## Minimum optical phonon frequency, shear modulus, Poisson's ratio and volume per atom for a set of crystals of three elements

Below are the minimum optical phonon frequency, shear modulus, Poisson's ratio and volume per atom for 10 crystals of three elements, calculated with PET-OMat-S as implemented in UPET 0.3.1.

| crystal | min. optical phonon at Γ (cm⁻¹) | shear modulus (GPa) | Poisson's ratio | volume per atom (Å³) |
|---|---|---|---|---|
| HfTi4N5 (Immm) | 129.6 | 150.67 | 0.26 | 10.091 |
| MgSiO3 (R3c) | 260.1 | 135.50 | 0.24 | 8.634 |
| InBN2 (I-42d) | 157.2 | 116.77 | 0.27 | 9.815 |
| Ta2Si3C5 (R3m) | 68.8 | 102.04 | 0.28 | 11.984 |
| Co4Ni3Cu (P-4m2) | 147.3 | 86.61 | 0.29 | 10.923 |
| TiWO5 (Pmn2_1) | 29.6 | 60.41 | 0.33 | 13.575 |
| HfVGa4 (Pmmm) | 52.1 | 46.82 | 0.30 | 16.587 |
| PdPtSi4 (R-3m) | 44.0 | 30.13 | 0.40 | 15.510 |
| Be4CdTe5 (I-4m2) | 42.1 | 30.05 | 0.25 | 25.119 |
| Au2GeSe3 (Imm2) | 22.3 | 13.92 | 0.38 | 26.175 |

The volume per atom spans from 8.634 Å³ for MgSiO3 up to 26.175 Å³ for Au2GeSe3. On the whole, a larger volume per atom goes along with a lower shear modulus in this set. One pair that goes against the trend is HfTi4N5 and MgSiO3. The volume per atom is 10.091 Å³ for HfTi4N5 and 8.634 Å³ for MgSiO3, while the shear modulus is 150.67 GPa and 135.50 GPa, so the shear modulus of HfTi4N5 is higher despite its larger volume per atom.